Volume per atom, formation energy and net spin moment per atom of crystals that contain palladium

Calculated volume per atom, formation energy and net spin moment per atom for 9 crystals that contain palladium. Method PBE, program VASP. Caveat: some of these crystals exist only on paper, and calculations of this kind do not show which of them can be made.

| crystal | volume per atom (Å³) | formation energy (eV/atom) | net moment per atom (μB) |
|---|---|---|---|
| FePdSn2 (P6/mmm) | 19.72 | -0.19 | 0.574 |
| Co4Pd8PbSb3 (Pmm2) | 15.93 | -0.09 | 0.399 |
| V6Pd16Ge7 (I-42m) | 15.63 | -0.30 | 0.000 |
| NaCoPd2Si2 (Imm2) | 15.58 | -0.49 | 0.000 |
| V3GaPd12 (P-6m2) | 14.83 | -0.31 | 0.080 |
| V2Pd3Rh3 (P6_3/mmc) | 14.19 | -0.26 | 0.022 |
| Fe4Pd (I4/mmm) | 12.68 | 0.02 | 2.223 |
| Fe3CoNi5Pd3 (Pmm2) | 12.35 | -0.05 | 1.228 |
| Co3Pd (Cmmm) | 12.17 | 0.09 | 1.394 |

Crystals that contain iron: 3, mean net spin moment per atom 1.342 μB. All others: mean 0.316 μB. In most rows a larger net spin moment per atom goes with a higher formation energy. Exception: FePdSn2 has the larger net spin moment per atom (0.574 μB vs 0.399 μB for Co4Pd8PbSb3), but its formation energy is lower (-0.19 eV/atom vs -0.09 eV/atom).